The table lists formation energy, elastic constant C13 and Poisson's ratio for 13 crystals of space group R3m, calculated with PET-OMat-S in UPET.

| crystal | formation energy (eV/atom) | C13 (GPa) | Poisson's ratio |
|---|---|---|---|
| GaAlN2 | -0.975 | 71.8 | 0.2367 |
| TiTaSiC | -0.594 | 134.1 | 0.3886 |
| HfNb2CrC4 | -0.443 | 159.7 | 0.2437 |
| AlCdSbSe | -0.416 | 26.9 | 0.3012 |
| Ga4InP5 | -0.362 | 34.5 | 0.2456 |
| Ga4SbAsP2 | -0.276 | 29.3 | 0.2436 |
| AlGa4Sb3As2 | -0.190 | 23.3 | 0.2460 |
| In2Au2SnSb | -0.160 | 53.5 | 0.4505 |
| AlNiCu3 | -0.013 | 96.0 | 0.3363 |
| NiAgAsI | 0.017 | 45.7 | 0.3897 |
| Si4Ge7Sn3 | 0.086 | 28.1 | 0.2370 |
| InBSbN | 0.096 | 35.9 | 0.2773 |
| TaGeC2 | 0.333 | 89.8 | 0.2958 |

The table shows no clear relation between formation energy and Poisson's ratio. Mean formation energy: -0.451 eV/atom for the 4 crystals that contain gallium, -0.122 eV/atom for the remaining ones. No crystal in the table exceeds TaGeC2 in formation energy (0.333 eV/atom), and none falls below GaAlN2 (-0.975 eV/atom).